Listed below are the band gaps of 13 crystals that contain potassium, as calculated with LAK using VASP. The crystal structures were relaxed beforehand with PBE. The mean atomic mass is not a calculated quantity. It follows directly from the chemical formula.

| crystal | structure | mean atomic mass (u) | band gap (eV) |
|---|---|---|---|
| KLaBr4 | R-3m | 82.9 | 4.1 |
| KScNb2O6 | Amm2 | 36.6 | 0.0 |
| KLiTa2O6 | R32 | 50.4 | 3.2 |
| KLiCu2Te2 | P-3m1 | 71.4 | 1.3 |
| KTaSO2 | P4mm | 56.8 | 2.9 |
| KTaFeBiO6 | P4mm | 58.1 | 0.0 |
| KTiTeO | Pmm2 | 57.6 | 0.0 |
| KLaTe2 | R-3m | 108.3 | 2.1 |
| KHgBr3 | R3c | 95.9 | 0.8 |
| KYTaBiO6 | P4mm | 61.4 | 2.0 |
| KNaBr3 | R-3c | 60.4 | 0.0 |
| K2TaNbO6 | R3m | 44.8 | 2.8 |
| KFeNiAs2 | I-4m2 | 60.7 | 0.0 |

A systematic dependence of the mean atomic mass on the band gap cannot be identified from these data.